On the density of states near the Fermi level and lattice parameter c of crystals of space group Pmm2 that contain silicon

The following table gives calculated values of the density of states near the Fermi level and lattice parameter c for 6 crystals of space group Pmm2 that contain silicon. All calculations were carried out with r2SCAN in the unnamed code.

```
crystal	DOS within 0.2 eV of the Fermi level (states/eV per atom)	c (Å)
Ti3TaSi4	0.42	4.985
Ti3NbSi4	0.44	4.987
Ti3MoSi4	0.45	4.811
TiTaV2Si4	0.46	4.803
TiTaMo2Si4	0.43	5.208
Ti3WSi4	0.44	4.827
```

- The largest lattice parameter c in the table was that of TiTaMo2Si4, 5.208 Å, and the smallest was that of TiTaV2Si4, 4.803 Å.
- Where the lattice parameter c was larger, the density of states near the Fermi level was mostly lower.
- This did not hold for Ti3NbSi4 and Ti3TaSi4. The lattice parameter c of Ti3NbSi4 was larger (4.987 Å against 4.985 Å), while its density of states near the Fermi level was higher (0.44 states/eV per atom against 0.42 states/eV per atom).